Young's modulus, volume per atom and formation energy computed for a set of crystals of space group P-6m2

The table below lists the Young's modulus, volume per atom and formation energy of 13 crystals of space group P-6m2, all calculated with PET-OMat-S in UPET.

| crystal | Young's modulus (GPa) | volume per atom (Å³) | formation energy (eV/atom) |
|---|---|---|---|
| KHfAsCl2 | 22.7 | 30.60 | -1.435 |
| Na2LiCuTe2 | 39.8 | 24.65 | -0.717 |
| Y2Se2S | 44.3 | 30.09 | -1.733 |
| Li6SeC | 46.1 | 13.38 | -0.259 |
| CaYMg4 | 47.8 | 26.95 | -0.090 |
| ScIn3C3 | 63.3 | 18.30 | 0.933 |
| InCu2Sb | 80.9 | 19.12 | -0.005 |
| VCo2MoAs4 | 149.7 | 14.91 | -0.276 |
| Ti4ZnPbC2 | 176.9 | 14.88 | -0.586 |
| TaMn6Al3As3 | 223.2 | 14.01 | -0.243 |
| ZrCo6SiGe5 | 238.2 | 13.07 | -0.376 |
| NiPtRu2 | 267.1 | 13.62 | 0.150 |
| WMo2C3 | 588.0 | 10.46 | -0.204 |

The volume per atom and the Young's modulus mostly move in opposite directions here, with a few crystals out of step. An exception to watch for is VCo2MoAs4. Its volume per atom of 14.91 Å³ is above the 13.38 Å³ of Li6SeC, and still its Young's modulus (149.7 GPa) is higher than that of Li6SeC (46.1 GPa). The Young's modulus ranges from 22.7 GPa for KHfAsCl2 up to 588.0 GPa for WMo2C3.